A table of Debye temperature, longitudinal speed of sound and volume per atom for crystals that contain arsenic

For this exercise we took 15 crystals that contain arsenic and calculated their Debye temperature, longitudinal speed of sound and volume per atom with PBEsol, using the unnamed code. The results are in the table.

| crystal | structure | elastic Debye temperature (K) | longitudinal speed of sound (km/s) | volume per atom (Å³) |
|---|---|---|---|---|
| Ti2V2Si4As3P | I4mm | 626.66 | 7.540 | 14.4 |
| Al4AsP3 | P-43m | 483.53 | 7.221 | 21.0 |
| Ag2AsPN4 | I-4 | 443.74 | 6.137 | 11.7 |
| AlGa2As2N | P3m1 | 351.62 | 5.298 | 18.6 |
| Ni3PtAs8 | R-3 | 386.08 | 5.291 | 16.1 |
| Cd2SiGeAsP3 | P1 | 331.50 | 5.147 | 22.2 |
| Ga6Sb2AsP3 | P3m1 | 331.17 | 4.948 | 23.2 |
| GaInAsP | P-4m2 | 309.35 | 4.813 | 23.9 |
| La5As4P | Immm | 289.09 | 4.626 | 28.1 |
| AlGa3Sb2As2 | Cm | 294.80 | 4.570 | 25.6 |
| In6As5P | P3m1 | 242.16 | 4.119 | 27.7 |
| InAs | Immm | 234.72 | 3.940 | 22.6 |
| MgBePb2As4 | I-4 | 221.02 | 3.716 | 25.8 |
| Cd2As3P | C2 | 230.11 | 3.684 | 23.8 |
| LiAsSe2 | C2/m | 238.87 | 3.380 | 20.5 |

Of all the crystals, La5As4P had the largest volume per atom (28.1 Å³), while Ag2AsPN4 had the smallest (11.7 Å³). The Debye temperature and the volume per atom tended to move in opposite directions. Crystals whose Debye temperature was higher mostly had a volume per atom that was smaller. The trend breaks for Ga6Sb2AsP3 and LiAsSe2. Although the Debye temperature of Ga6Sb2AsP3 is higher (331.17 K, compared with 238.87 K for LiAsSe2), the volume per atom of Ga6Sb2AsP3 is larger (23.2 Å³, compared with 20.5 Å³). A second case that broke the pattern involved La5As4P and Cd2As3P. For La5As4P we obtained a Debye temperature of 289.09 K and a volume per atom of 28.1 Å³, and for Cd2As3P a Debye temperature of 230.11 K and a volume per atom of 23.8 Å³. So La5As4P had the higher Debye temperature, but its volume per atom was larger. Two crystals with nearly equal Debye temperature were In6As5P and LiAsSe2 (242.16 K and 238.87 K). Even so, the volume per atom of In6As5P was 27.7 Å³ and that of LiAsSe2 was 20.5 Å³.